Calculated maximum zone-centre phonon frequency without LO shift and Young's modulus for crystals of space group Imm2

The maximum zone-centre phonon frequency without LO shift and Young's modulus of 9 crystals of space group Imm2 were calculated with PBE, using the unnamed code, and are given in the table.

| crystal | max. phonon at Γ, no LO shift (cm⁻¹) | Young's modulus (GPa) |
|---|---|---|
| In5AsP4 | 318 | 76.54 |
| HfPtSe2S2 | 334 | 48.98 |
| ZnCd4Se5 | 197 | 45.02 |
| Al5AsP4 | 436 | 114.60 |
| Ta2AsP | 375 | 269.49 |
| TaNb2CN2 | 717 | 388.90 |
| Ga5AsP4 | 366 | 120.32 |
| GaIn2As2N | 473 | 81.10 |
| AlGaInAs3 | 348 | 85.45 |

Crystals with a higher Young's modulus mostly have a higher maximum zone-centre phonon frequency without LO shift, with some exceptions. One exception: the Young's modulus of Ga5AsP4 is higher than that of GaIn2As2N, 120.32 GPa against 81.10 GPa, yet its maximum zone-centre phonon frequency without LO shift, 366 cm⁻¹, is lower than 473 cm⁻¹. Maximum zone-centre phonon frequency without LO shift decreases steadily down the group (Al5AsP4 436 cm⁻¹, Ga5AsP4 366 cm⁻¹, In5AsP4 318 cm⁻¹).